Crystals of space group I4/m: volume per atom and density

We compute the volume per atom and density of 11 crystals of space group I4/m with PET-MAD-S 1.6, using UPET 0.3.1, and collect the results in the table. Unlike the other columns, the mean atomic mass depends only on the formula.

| crystal | mean atomic mass (u) | volume per atom (Å³) | density (g/cm³) |
|---|---|---|---|
| Li4NbO4 | 21 | 10.59 | 3.2 |
| Ba2CaWO6 | 59 | 14.82 | 6.7 |
| Ta4N5 | 88 | 11.23 | 13.0 |
| NiO2 | 30 | 10.34 | 4.9 |
| Nb4N5 | 49 | 11.22 | 7.3 |
| Sr2ZnWO6 | 52 | 12.48 | 6.9 |
| Sr2ZrSnO6 | 48 | 13.60 | 5.9 |
| Ba2CaMoO6 | 51 | 14.73 | 5.7 |
| V4N5 | 30 | 9.01 | 5.6 |
| Ti5Se4 | 62 | 18.19 | 5.6 |
| MgCd2WO6 | 53 | 11.45 | 7.7 |

- A larger volume per atom tends to go with a higher mean atomic mass in this set.
- One exception involves Ba2CaMoO6 and Ta4N5. The volume per atom of Ba2CaMoO6 is larger (14.73 Å³ against 11.23 Å³), but its mean atomic mass is lower (51 u against 88 u).
- Another exception involves Sr2ZrSnO6 and MgCd2WO6. Although the volume per atom of Sr2ZrSnO6 is larger (13.60 Å³ against 11.45 Å³), the mean atomic mass of Sr2ZrSnO6 is lower than that of MgCd2WO6 (48 u against 53 u).
- For the 3 crystals that contain nitrogen, the mean volume per atom is 10.49 Å³, while the remaining crystals average 13.28 Å³.